We calculated the maximum shift of a host atom and density of states near the Fermi level of 8 silicon vacancies with GFN1-xTB in tblite. The table collects the results.

| crystal | crystal structure | defect | max. shift of a host atom (Å) | DOS within 0.4 eV of the Fermi level (states/eV per atom) |
|---|---|---|---|---|
| NbSi3C4 | P3m1 | Si vacancy (site 3 of 3), cell of 31 atoms | 0.32 | 0.61 |
| Si4Ge3Sn | P3m1 | Si vacancy (next to 1 Ge and 3 Si), cell of 31 atoms | 2.39 | 0.33 |
| TaSi4C5 | P3m1 | Si vacancy (site 2 of 4), cell of 39 atoms | 0.59 | 0.32 |
| Si10SnC | Cm | Si vacancy (site 7 of 10), cell of 23 atoms | 1.07 | 0.28 |
| Si5Ge3SnC3 | Cm | Si vacancy (site 1 of 5), cell of 23 atoms | 0.43 | 0.28 |
| TaSi5C6 | P3m1 | Si vacancy (site 2 of 5), cell of 47 atoms | 0.59 | 0.27 |
| Si3C | P3m1 | Si vacancy (site 5 of 6), −0.5% biaxial strain in the (0001) plane, cell of 31 atoms | 0.47 | 0.22 |
| Si4GeSnC4 | P3m1 | Si vacancy (site 1 of 4), cell of 29 atoms | 0.35 | 0.07 |

The density of states near the Fermi level ranges from 0.07 states/eV per atom for the Si vacancy in Si4GeSnC4 to 0.61 states/eV per atom for the Si vacancy in NbSi3C4. For these crystals, maximum shift of a host atom and density of states near the Fermi level are not clearly related.